**Work function, surface energy and mean nearest-neighbour distance of films that contain carbon**

Calculated values of work function, surface energy and mean nearest-neighbour distance are given for 15 films that contain carbon. All calculations were carried out in GPAW at the LDA level.

| crystal | crystal structure | film | work function (eV) | surface energy (J/m²) | mean nearest-neighbour distance (Å) |
|---|---|---|---|---|---|
| V2CO(11-20) | R-3m | 8.7 Å | 4.28 | 2.761 | 1.9565 |
| Si2Ge2SnC(100) | Imm2 | 7.5 Å | 5.00 | 1.316 | 2.0650 |
| SiC(001) | rock salt | 4.1 Å | 4.87 | 1.808 | 1.9947 |
| Co2C(001) | Pnnm | 5.7 Å | 5.48 | 3.439 | 1.8215 |
| NbSiC2(10-10) | P6_3mc | 8.2 Å | 4.09 | 1.819 | 1.8932 |
| Si2GeC(11-20) | P3m1 | 5.1 Å | 4.94 | 0.817 | 2.0445 |
| Si2Ge5C(11-20) | P3m1 | 5.6 Å | 4.90 | 0.908 | 2.2056 |
| RbC8(10-10) | P6/mmm | 17.1 Å | 3.29 | 3.025 | 1.5882 |
| TaNbWC3(110) | I4mm | 8.8 Å | 4.13 | 1.766 | 2.0985 |
| Y3C2Br(11-20) | P-3m1 | 3.6 Å | 2.47 | 1.321 | 2.2983 |
| TiWC2(10-10) | R-3m | 3.5 Å | 4.21 | 3.206 | 2.0234 |
| Nb2GaC(10-10) | P6_3/mmc | 10.7 Å | 4.30 | 3.166 | 2.2694 |
| HfC(110) | rock salt | 6.5 Å | 3.61 | 3.986 | 2.1449 |
| HfTaC2(11-20) | R-3m | 7.9 Å | 3.97 | 3.922 | 2.1442 |
| Ta2NbC3(10-10) | P-3m1 | 5.4 Å | 4.53 | 3.869 | 2.0219 |

Of all entries, Y3C2Br(11-20) has the largest mean nearest-neighbour distance, at 2.2983 Å, and RbC8(10-10) the smallest, at 1.5882 Å. From these values, no systematic dependence of the work function on the mean nearest-neighbour distance can be identified.